Below are the ionisation energy, surface energy, band gap and electron affinity of 20 films with (100) faces that contain sulfur. Every value was computed with PBEsol using VASP.

| crystal | crystal structure | film | ionisation energy (eV) | surface energy (J/m²) | band gap (eV) | electron affinity (eV) |
|---|---|---|---|---|---|---|
| MgZn4S5(100) | I-4 | 17.1 Å | 6.04 | 1.0 | 1.6 | 4.438 |
| RbAuS(100) | Cmcm | 16.5 Å | 4.22 | 0.2 | 1.8 | 2.402 |
| CuAgS(100) | Cmcm | 7.8 Å | 5.55 | 0.3 | 1.5 | 4.093 |
| CsTlP2S6(100) | Imm2 | 10.6 Å | 5.74 | 0.1 | 1.6 | 4.108 |
| Zn5TeS4(100) | I-4m2 | 5.9 Å | 5.03 | 0.5 | 1.3 | 3.744 |
| ZnCd2Hg2S5(100) | Imm2 | 8.1 Å | 5.71 | 0.3 | 1.2 | 4.546 |
| CsCSN(100) | Pnma | 11.9 Å | 5.59 | 0.1 | 4.3 | 1.324 |
| RbLiS(100) | P4/nmm | 8.7 Å | 3.73 | 0.4 | 2.2 | 1.529 |
| Zn5SeS4(100) | Imm2 | 7.7 Å | 5.97 | 0.5 | 2.4 | 3.610 |
| CdPbS2(100) | Pmn2_1 | 5.8 Å | 5.01 | 0.7 | 0.8 | 4.253 |
| Zn3Se2S(100) | Cmc2_1 | 5.9 Å | 6.09 | 0.4 | 2.5 | 3.602 |
| Ag3AsS4(100) | Pmn2_1 | 15.5 Å | 5.64 | 0.3 | 0.8 | 4.802 |
| GaInS2(100) | Pmn2_1 | 9.4 Å | 5.75 | 0.6 | 1.3 | 4.475 |
| Mg3Se2S(100) | I-4m2 | 8.3 Å | 6.28 | 0.5 | 2.8 | 3.442 |
| PbSnS2(100) | C2/m | 20.6 Å | 4.23 | 0.4 | 0.4 | 3.831 |
| PdSeS(100) | Pca2_1 | 5.8 Å | 5.39 | 0.5 | 0.7 | 4.698 |
| In2CuPS2(100) | I-4m2 | 8.0 Å | 4.84 | 0.6 | 0.3 | 4.508 |
| Zn5Se2S3(100) | C2 | 8.6 Å | 5.71 | 0.9 | 1.5 | 4.206 |
| Ag2GeS3(100) | Cmc2_1 | 5.8 Å | 5.70 | 0.2 | 1.5 | 4.189 |
| Pb3TeSeS(100) | I4mm | 6.5 Å | 4.49 | 0.4 | 0.4 | 4.054 |

On the whole, crystals with a larger band gap have a smaller electron affinity, though the trend is not strict. This does not hold for MgZn4S5(100) and PbSnS2(100). The band gap of MgZn4S5(100) is larger (1.6 eV against 0.4 eV), but its electron affinity of 4.438 eV is larger than the 3.831 eV of PbSnS2(100). CsCSN(100) has the largest band gap in the table, at 4.3 eV, while In2CuPS2(100) has the smallest band gap, at 0.3 eV.